Worked example with crystals that contain aluminium and their maximum zone-centre phonon frequency without LO shift, elastic constant C13 and elastic constant C12

Each row of the table below is one of 12 crystals that contain aluminium. The columns give the maximum zone-centre phonon frequency without LO shift, elastic constant C13 and elastic constant C12, which we calculated with MACE-MPA-0 in MACE 0.3.16.

| crystal | structure | max. phonon at Γ, no LO shift (cm⁻¹) | C13 (GPa) | C12 (GPa) |
|---|---|---|---|---|
| AlGa2Sb2As | P3m1 | 296 | 28 | 34.91 |
| Al4SbAs2N | R3m | 674 | 64 | 98.24 |
| ZrVAl6 | P4/mmm | 344 | 86 | 73.60 |
| Cr2AlSbSe6 | R3 | 258 | 25 | 27.62 |
| AlGaAg2S4 | I-42m | 409 | 53 | 51.25 |
| AlBiAsP | P3m1 | 389 | 36 | 43.15 |
| LaScAl2O6 | P4/mmm | 852 | 124 | 145.91 |
| Sc2AlGa3N6 | P31m | 676 | 86 | 111.93 |
| Ti2MnAl2FeNi2 | P-4m2 | 322 | 109 | 68.88 |
| HfAlCN | R3m | 645 | 98 | 187.20 |
| Al5SbAs4 | R3m | 357 | 47 | 52.22 |
| Sc2AlGaO6 | P-6m2 | 709 | 126 | 135.49 |

Next we compared the elastic constant C12 with the maximum zone-centre phonon frequency without LO shift. Crystals with a higher elastic constant C12 mostly had a higher maximum zone-centre phonon frequency without LO shift as well, though not in every case. The trend breaks for ZrVAl6 and AlGaAg2S4. Although the elastic constant C12 of ZrVAl6 is higher (73.60 GPa, compared with 51.25 GPa for AlGaAg2S4), the maximum zone-centre phonon frequency without LO shift of ZrVAl6 is lower (344 cm⁻¹, compared with 409 cm⁻¹).

The tendency did not hold for Ti2MnAl2FeNi2 and AlBiAsP either. Although Ti2MnAl2FeNi2 had a higher elastic constant C12 (68.88 GPa, compared with 43.15 GPa for AlBiAsP), its maximum zone-centre phonon frequency without LO shift (322 cm⁻¹) was lower than that of AlBiAsP (389 cm⁻¹). Among the crystals, 3 contain scandium. Their mean maximum zone-centre phonon frequency without LO shift was 746 cm⁻¹, while the others had a mean maximum zone-centre phonon frequency without LO shift of 410 cm⁻¹. The maximum zone-centre phonon frequency without LO shift was highest for LaScAl2O6 at 852 cm⁻¹ and lowest for Cr2AlSbSe6 at 258 cm⁻¹.